Listed here are 19 crystals that contain sulfur with their mean nearest-neighbour distance, density and formation energy. These are calculated values, obtained with rev-vdW-DF2 in CP2K 2026.2, not measurements.

| crystal | mean nearest-neighbour distance (Å) | density (g/cm³) | formation energy (eV/atom) |
|---|---|---|---|
| LiCu3Ru2S6 (C2/m) | 2.23 | 4.4 | -0.381 |
| Ge2SnSb2S6 (R3m) | 2.66 | 4.4 | -0.365 |
| SnS (rock salt) | 2.94 | 4.9 | -0.572 |
| TiWMo2S8 (Pm) | 2.42 | 5.1 | -1.030 |
| ZnCd3Se3S (R3m) | 2.50 | 5.2 | -0.650 |
| Ge2TeS (P4/mmm) | 2.90 | 5.2 | -0.173 |
| Sn4TeSe4S3 (P3m1) | 2.74 | 5.3 | -0.312 |
| ReMo3S8 (Imm2) | 2.41 | 5.6 | -0.900 |
| Mo4TeSe3S4 (Pm) | 2.48 | 6.0 | -0.793 |
| SnPbSeS (P4/mmm) | 3.03 | 6.4 | -0.573 |
| Hf4Se7S (P3m1) | 2.66 | 7.2 | -1.440 |
| WMo3Te4Se3S (Pm) | 2.58 | 7.3 | -0.407 |
| Hf3Se5S (P31m) | 2.61 | 7.3 | -1.484 |
| Nb3WTe7S (Pm) | 2.75 | 7.3 | -0.420 |
| W3MoTe4S4 (Pm) | 2.53 | 8.0 | -0.483 |
| WSeS (C2/m) | 2.46 | 8.3 | -0.772 |
| WSeS (P-6m2) | 2.48 | 8.4 | -0.763 |
| ReSeS (Pm) | 2.44 | 8.5 | -0.351 |
| W2Se3S (P-3m1) | 2.51 | 8.7 | -0.655 |

A similar formation energy does not guarantee a similar density. For ZnCd3Se3S and W2Se3S the formation energy is -0.650 eV/atom and -0.655 eV/atom, while the density is 5.2 g/cm³ and 8.7 g/cm³. No clear connection between the formation energy and the density can be seen in these data.